The table below lists the minimum optical phonon frequency, density and band gap of 15 crystals of four elements, as calculated with PBEsol in the unnamed code.

\begin{tabular}{lrrr}
\hline
crystal & min. optical phonon at Γ (cm⁻¹) & density (g/cm³) & band gap (eV) \\
\hline
CdCo6Hg2Si3 (Cmmm) & 84 & 10.63 & 0.00 \\
MnInAgPd (F-43m) & 108 & 9.75 & 0.00 \\
HfTi2RuN4 (P4mm) & -100 & 8.96 & 0.00 \\
AlCoCuRu (P4mm) & 180 & 8.63 & 0.00 \\
Ba2HfPbO6 (P4/mmm) & 72 & 8.40 & 0.53 \\
ZrTiPb2O6 (P2\_1/c) & -201 & 8.33 & 1.33 \\
CrMoCN (P-6m2) & 141 & 8.04 & 0.00 \\
La2AlInO6 (R-3) & 39 & 6.95 & 4.15 \\
NbAlMoC (P-6m2) & 82 & 6.91 & 0.00 \\
BaCaSn2O6 (Pm) & -98 & 6.22 & 1.14 \\
TiTaAl5Mo (P4/mmm) & 127 & 6.12 & 0.00 \\
Al2In3SbAs4 (Cm) & 45 & 5.02 & 0.25 \\
AlIn2As2P (Cm) & 58 & 4.79 & 0.62 \\
Y2Al3SiSn (Cm) & 103 & 4.71 & 0.00 \\
MgTi6AlC2 (P4/mmm) & 166 & 4.13 & 0.00 \\
\hline
\end{tabular}

In general, crystals with a larger band gap have a lower minimum optical phonon frequency, although the relation is not strict. The tendency is not followed by Ba2HfPbO6 and HfTi2RuN4. Here Ba2HfPbO6 has the larger band gap, 0.53 eV compared with 0.00 eV, while its minimum optical phonon frequency of 72 cm⁻¹ is higher than the value of -100 cm⁻¹ for HfTi2RuN4. For the 4 crystals in the table that contain oxygen, the mean minimum optical phonon frequency amounts to -47 cm⁻¹. The remaining crystals average 90 cm⁻¹.

The phonon frequencies below follow the usual convention, in which an imaginary frequency is reported as a negative value. Where one appears, the structure is not stable in the form considered.